These 12 indium-doped crystals that contain germanium are listed with their change in volume per atom and distance to the site's neighbours, which we calculated with SevenNet-l3i5 in SevenNet.

| crystal | crystal structure | defect | change in volume (%) | mean distance to neighbours (Å) |
|---|---|---|---|---|
| SiGe2Sn | P3m1 | In-doped, cell of 36 atoms | 0.026 | 2.64 |
| SiGe11 | P3m1 | In-doped, cell of 48 atoms | 1.411 | 2.64 |
| MgCoGeO4 | Imma | In-doped, cell of 28 atoms | 3.564 | 2.16 |
| MgGeN2 | P3m1 | In-doped, +2% biaxial strain in the (0001) plane, cell of 36 atoms | 0.657 | 2.07 |
| CdGeP2 | I-42d | In-doped, cell of 32 atoms | 0.269 | 2.61 |
| Si2Ge3Sn | I-4m2 | In-doped, cell of 30 atoms | -0.034 | 2.65 |
| Ag2GeS3 | Cmc2_1 | In-doped, cell of 36 atoms | 1.307 | 2.50 |
| Si3Ge7 | R3m | In-doped, cell of 30 atoms | 2.111 | 2.63 |
| Ge5Sn | I-4m2 | In-doped, cell of 30 atoms | -0.064 | 2.65 |
| Si3Ge3N8 | P-6 | In-doped, cell of 28 atoms | 3.941 | 2.07 |
| Ge2SiN4 | I-42d | In-doped, cell of 28 atoms | 3.626 | 2.11 |
| Ge2Sn | P3m1 | In-doped, cell of 24 atoms | 0.039 | 2.65 |

As the distance to the site's neighbours goes up, the change in volume per atom mostly goes down. Take In-doped Si3Ge7 and In-doped MgGeN2: the distance to the site's neighbours is larger for In-doped Si3Ge7 (2.63 Å against 2.07 Å), but the change in volume per atom is larger (2.111 % against 0.657 %). In-doped CdGeP2 and In-doped Si3Ge7 have nearly the same distance to the site's neighbours, 2.61 Å and 2.63 Å, but clearly different changes in volume per atom, 0.269 % and 2.111 %. The mean distance to the site's neighbours is 2.08 Å for the 3 crystals that contain nitrogen and 2.57 Å for all the others.